The table below lists 14 crystals of space group P3_121 that contain oxygen with their minimum direct gap, formation energy, density and lattice parameter a, all of them calculated with PBEsol in VASP. Keep in mind that the calculations say nothing about whether each crystal can be made, and some of these exist only on paper.

```
crystal    minimum direct gap (eV)  formation energy (eV/atom)  density (g/cm³)  a (Å)
HfO2                         4.625                     -3.2844              4.8  6.128
TiO2                         3.473                     -3.0384              2.2  5.712
CaLi2SiO4                    5.004                     -2.7684              2.9  4.932
SrLi2SiO4                    4.907                     -2.7666              3.6  5.012
AlPO4                        5.737                     -2.7262              2.6  4.987
B2O3                         6.588                     -2.4496              2.5  4.351
BPO4                         7.190                     -2.3911              3.0  4.493
Li2SiPbO4                    3.144                     -2.2376              5.6  5.060
GaPO4                        4.682                     -2.2088              3.5  4.924
AlSbO4                       2.666                     -1.9311              3.8  5.192
AlBiO4                       1.233                     -1.5431              5.4  5.129
InSbO4                       1.743                     -1.2585              5.0  5.228
AlNO4                        5.671                     -1.1174              3.0  4.413
CO2                          6.268                     -0.8993              3.4  4.028
```

Looking across the table, a larger minimum direct gap tends to come with a smaller lattice parameter a. The tendency does not hold for every pair. HfO2 has the larger minimum direct gap (4.625 eV against 1.233 eV for AlBiO4), yet its lattice parameter a of 6.128 Å is larger than that of AlBiO4, at 5.129 Å. We see the same kind of exception again with TiO2 and AlSbO4. Here TiO2 has the larger minimum direct gap, 3.473 eV against 2.666 eV for AlSbO4, so you might expect its lattice parameter a to follow, but the lattice parameter a of TiO2 is larger, at 5.712 Å compared with 5.192 Å.